### A computational survey of density of states near the Fermi level and substitution energy in sulfur-doped crystals

Calculated values of the density of states near the Fermi level and substitution energy are presented for 10 sulfur-doped crystals. The calculations were carried out with VASP at the r2SCAN level.

| crystal | crystal structure | defect | DOS within 0.4 eV of the Fermi level (states/eV per atom) | substitution energy (eV) |
|---|---|---|---|---|
| AuSnSb | P2_13 | S-doped, cell of 24 atoms | 0.356 | -0.20 |
| Nb2AsP | Imm2 | S-doped, cell of 36 atoms | 0.259 | -0.87 |
| ZrTa5C6 | P-3m1 | S-doped, cell of 48 atoms | 0.271 | 1.33 |
| NbO | Pm-3m | S-doped, cell of 24 atoms | 0.382 | 4.29 |
| Ti2CN | Pmmn | S-doped, cell of 32 atoms | 0.306 | 2.53 |
| WP2 | Cmc2_1 | S-doped, cell of 36 atoms | 0.164 | 0.32 |
| Hf3Nb2C5 | R-3m | S-doped, cell of 30 atoms | 0.255 | -0.23 |
| SrCuP | P6_3/mmc | S-doped, cell of 24 atoms | 0.286 | -0.24 |
| ZrTe | WC type | S-doped, cell of 36 atoms | 0.226 | -0.90 |
| Ti2O | CdI2 type | S-doped, cell of 27 atoms | 0.394 | 4.09 |

The highest density of states near the Fermi level in the table belongs to S-doped Ti2O (0.394 states/eV per atom), and the lowest to S-doped WP2 (0.164 states/eV per atom). A higher substitution energy is, for the most part, accompanied by a higher density of states near the Fermi level. One exception is S-doped WP2 relative to S-doped Nb2AsP. The substitution energy is 0.32 eV for S-doped WP2 and -0.87 eV for S-doped Nb2AsP, but the density of states near the Fermi level of S-doped WP2, 0.164 states/eV per atom, is lower than the 0.259 states/eV per atom of S-doped Nb2AsP. A further exception is found for S-doped ZrTa5C6 and S-doped AuSnSb: S-doped ZrTa5C6 has the higher substitution energy of the two (1.33 eV against -0.20 eV), yet its density of states near the Fermi level (0.271 states/eV per atom) is lower than that of S-doped AuSnSb (0.356 states/eV per atom). A mean density of states near the Fermi level of 0.236 states/eV per atom is obtained for the 3 crystals that contain phosphorus, as opposed to 0.313 states/eV per atom for the rest of the set.

Energies are quoted for neutral defects, with the pure elements serving as the reference for exchanged atoms.